Maximum zone-centre phonon frequency without LO shift, density and lattice parameter a for a set of crystals with the Heusler structure that contain cobalt

In the following table, 15 crystals with the Heusler structure that contain cobalt are compared by their maximum zone-centre phonon frequency without LO shift, density and lattice parameter a, each value calculated with SevenNet-l3i5 in SevenNet.

```
crystal  max. phonon at Γ, no LO shift (cm⁻¹)  density (g/cm³)   a (Å)
Co2PtGe                                 229.1           12.493  5.8964
Co2ReGe                                 208.4           12.443  5.8586
TlFeCo2                                 178.5           11.352  6.0479
Co2WSi                                  175.3           11.234  5.7988
CoRu2Sn                                 211.8           10.754  6.1673
CoAg2Ru                                 192.4           10.113  6.2724
Cr2CoPb                                 214.2           10.069  6.2502
Co2PdGe                                 244.3            9.660  5.8883
CoCu2Ru                                 254.2            9.492  5.8569
Fe2CoNi                                 252.8            8.858  5.5609
Co2MoSi                                 156.4            8.183  5.8122
CoNi2Si                                 230.1            8.108  5.5117
MnCo2Si                                 302.6            7.469  5.6321
AlFeCo2                                 278.1            7.181  5.7045
VAlCo2                                  240.7            6.819  5.7561
```

Where the density is higher, the lattice parameter a is mostly larger too. An exception to the tendency is found in Co2ReGe and Cr2CoPb, where the density is higher for Co2ReGe (12.443 g/cm³ versus 10.069 g/cm³) while the lattice parameter a of Co2ReGe is smaller (5.8586 Å versus 6.2502 Å).